We report the effective hole mass, effective electron mass and band gap of 6 crystals that contain gallium. The values were obtained from PBE calculations in Quantum ESPRESSO. PBE usually gives band gaps that are smaller than those measured.

<table>
<tr><th>crystal</th><th>structure</th><th>hole mass (mₑ)</th><th>electron mass (mₑ)</th><th>band gap (eV)</th></tr>
<tr><td>Lu4Al3GaO12</td><td>R3</td><td>1.7</td><td>0.4</td><td>3.87</td></tr>
<tr><td>Ga2B3PN4</td><td>Imm2</td><td>0.4</td><td>0.4</td><td>1.01</td></tr>
<tr><td>Sc2Al3GaN6</td><td>Cm</td><td>0.4</td><td>0.3</td><td>1.40</td></tr>
<tr><td>Al5GaN6</td><td>P3m1</td><td>0.8</td><td>0.3</td><td>3.34</td></tr>
<tr><td>Al2GaInO6</td><td>P-3m1</td><td>1.5</td><td>0.3</td><td>2.50</td></tr>
<tr><td>AlGa5As3P3</td><td>Pm</td><td>0.2</td><td>0.1</td><td>0.95</td></tr>
</table>

Of all crystals listed, Lu4Al3GaO12 has the largest band gap (3.87 eV), while AlGa5As3P3 has the smallest band gap (0.95 eV). There is a tendency for the band gap to be larger where the effective hole mass is larger. The tendency does not hold for Al2GaInO6 and Al5GaN6. Although Al2GaInO6 has a larger effective hole mass, 1.5 mₑ compared with 0.8 mₑ, its band gap of 2.50 eV is smaller than the 3.34 eV of Al5GaN6.